Project table of crystals of space group P-4m2 that contain selenium with lattice parameter a, formation energy and density

This table holds the lattice parameter a, formation energy and density for 9 crystals of space group P-4m2 that contain selenium. None of it is measured: the numbers were computed with rev-vdW-DF2, using VASP 6.6.1.

<table>
<tr><th>crystal</th><th>a (Å)</th><th>formation energy (eV/atom)</th><th>density (g/cm³)</th></tr>
<tr><td>Pb2SeO</td><td>4.855</td><td>-0.44</td><td>8.814</td></tr>
<tr><td>CrTl2Fe3Se4</td><td>3.759</td><td>-0.19</td><td>7.942</td></tr>
<tr><td>CrTl2Ni3Se4</td><td>3.849</td><td>-0.27</td><td>7.721</td></tr>
<tr><td>Zn3CrTl2Se4</td><td>4.117</td><td>-0.25</td><td>6.834</td></tr>
<tr><td>ZnHgSe2</td><td>4.183</td><td>-0.39</td><td>6.670</td></tr>
<tr><td>FeCoSe2</td><td>3.645</td><td>-0.30</td><td>6.323</td></tr>
<tr><td>FeNiSe2</td><td>3.638</td><td>-0.26</td><td>6.304</td></tr>
<tr><td>MnFeSe2</td><td>3.541</td><td>-0.29</td><td>6.162</td></tr>
<tr><td>CrFeSe2</td><td>3.583</td><td>-0.28</td><td>5.904</td></tr>
</table>

Crystals with a higher density tend to have a larger lattice parameter a as well, though this is a tendency and not a strict rule. For CrTl2Fe3Se4 and ZnHgSe2 the rule breaks down. The density is 7.942 g/cm³ for CrTl2Fe3Se4 and 6.670 g/cm³ for ZnHgSe2, while the lattice parameter a is 3.759 Å for CrTl2Fe3Se4 and 4.183 Å for ZnHgSe2, so the lattice parameter a of CrTl2Fe3Se4 is smaller.

The 5 crystals that contain iron have a mean lattice parameter a of 3.633 Å. The others average 4.251 Å. The lattice parameter a ranges from 3.541 Å for MnFeSe2 up to 4.855 Å for Pb2SeO.